Defect formation energy, outward shift of the neighbours and maximum shift of a host atom of point defects in crystals that contain osmium

We calculate the defect formation energy, outward shift of the neighbours and maximum shift of a host atom of 6 point defects in crystals that contain osmium with SevenNet-0, using SevenNet, and collect the results below.

```json
[
  {"crystal": "Os3Sn15O14", "crystal structure": "Cm", "defect": "Sn vacancy (site 5 of 11), cell of 31 atoms", "defect formation energy (eV)": 2.885, "mean outward shift of neighbours (Å)": 0.292, "max. shift of a host atom (Å)": 0.508},
  {"crystal": "ZrOs2", "crystal structure": "P6_3/mmc", "defect": "Zr-on-Os antisite (6-fold site), cell of 36 atoms", "defect formation energy (eV)": 1.724, "mean outward shift of neighbours (Å)": 0.070, "max. shift of a host atom (Å)": 0.095},
  {"crystal": "Nb3Os", "crystal structure": "Pm-3n", "defect": "Os vacancy, cell of 31 atoms", "defect formation energy (eV)": 2.473, "mean outward shift of neighbours (Å)": -0.021, "max. shift of a host atom (Å)": 0.023},
  {"crystal": "OsMo3", "crystal structure": "Pm-3n", "defect": "Mo vacancy, cell of 31 atoms", "defect formation energy (eV)": 2.424, "mean outward shift of neighbours (Å)": -0.032, "max. shift of a host atom (Å)": 0.088},
  {"crystal": "RuOsAs4", "crystal structure": "P2/m", "defect": "As vacancy (next to 1 As, 2 Os and 1 Ru), cell of 23 atoms", "defect formation energy (eV)": 1.875, "mean outward shift of neighbours (Å)": 0.118, "max. shift of a host atom (Å)": 0.180},
  {"crystal": "CsOs2O6", "crystal structure": "Fd-3m", "defect": "Os vacancy, cell of 35 atoms", "defect formation energy (eV)": 3.426, "mean outward shift of neighbours (Å)": 0.126, "max. shift of a host atom (Å)": 0.232}
]
```

- At 0.292 Å, the outward shift of the neighbours of the Sn vacancy in Os3Sn15O14 is the largest in the set. The Mo vacancy in OsMo3 has the smallest, −0.032 Å.
- Crystals with a larger maximum shift of a host atom mostly have a larger outward shift of the neighbours as well.
- Compare the Mo vacancy in OsMo3 and the Os vacancy in Nb3Os. The maximum shift of a host atom of the Mo vacancy in OsMo3 is larger, 0.088 Å against 0.023 Å, yet its outward shift of the neighbours of −0.032 Å is smaller than the −0.021 Å of the Os vacancy in Nb3Os.